### Crystals that contain bromine: formation energy and mean nearest-neighbour distance

The table below lists the formation energy and mean nearest-neighbour distance of 11 crystals that contain bromine. All values were calculated with PET-OMat-S in UPET.

```
crystal       structure  formation energy (eV/atom)  mean nearest-neighbour distance (Å)
Fe2AsBr            R-3m                        0.12                               2.5077
MgVPBr           P4/mmm                       -0.32                               2.5984
Ca2Mg2As2IBr       Pmm2                       -1.00                               2.7328
Cs2Sn4Br5Cl5         Cm                       -1.34                               2.8308
CsAu2Br3           Cmcm                       -0.72                               2.8476
Ag2IBr           P4/nmm                       -0.36                               2.8761
Rb2InAuBr6        Fm-3m                       -1.15                               2.9899
Cs2HgPbBr6       P4/mmm                       -1.28                               3.0932
Sr3AsBr3          Pm-3m                       -1.93                               3.1472
Cs4CdPb3Br12      Im-3m                       -1.42                               3.1605
Cs3SbBr6          Fm-3m                       -1.47                               3.1978
```

The formation energy and the mean nearest-neighbour distance tend to move in opposite directions here: a higher formation energy usually comes with a smaller mean nearest-neighbour distance. Compare Ag2IBr with Ca2Mg2As2IBr. Although Ag2IBr has the higher formation energy (-0.36 eV/atom versus -1.00 eV/atom), its mean nearest-neighbour distance of 2.8761 Å is larger than the 2.7328 Å of Ca2Mg2As2IBr. The formation energy ranges from -1.93 eV/atom for Sr3AsBr3 to 0.12 eV/atom for Fe2AsBr.